The Young's modulus and lattice parameter a shown for these 6 crystals of space group Cmm2 that contain sulfur come from PET-OMAD-S calculations run in UPET.

```
crystal	Young's modulus (GPa)	a (Å)
TiVW2S8	119.7	8.15
Zn3CdTe2S2	60.3	8.20
NbAu3Se2S2	48.3	8.25
NbAg3Te2S2	33.3	8.26
Li3NbTe2S2	11.5	8.27
Na2Cd3Se2S2	34.6	8.59
```

Na2Cd3Se2S2 has the largest lattice parameter a in the table (8.59 Å). The smallest belongs to TiVW2S8 (8.15 Å). In most cases, a crystal with a higher Young's modulus has a smaller lattice parameter a. One exception is Na2Cd3Se2S2. It has a higher Young's modulus than NbAg3Te2S2, 34.6 GPa against 33.3 GPa, but a larger lattice parameter a, 8.59 Å against 8.26 Å.

Whether each of these crystals can be made is not settled by such calculations. Some of them exist only on paper.